This section reports the formation energy and degree of spin polarisation near the Fermi level of 9 crystals that contain boron. The values were computed at the PBEsol level using Quantum ESPRESSO 7.5.

```
crystal    structure  formation energy (eV/atom)  degree of spin polarisation (%)
FeCoB2        Pmn2_1                       −0.43                               68
FeWMoB2         Cmmm                       −0.46                               35
FeCuBC          Amm2                        0.33                               22
FeCoB2         I-4m2                       −0.43                               46
FePtB2          Amm2                       −0.15                               18
MnCoPt2B2         Cm                       −0.16                               28
GaFe3B         Pm-3m                       −0.06                               71
MnMoB2         I-4m2                       −0.55                               24
CoNiB           Fmmm                       −0.30                               22
```

Knowing the formation energy of a crystal in this table says little about its degree of spin polarisation near the Fermi level. The formation energy ranges from −0.55 eV/atom for MnMoB2 to 0.33 eV/atom for FeCuBC.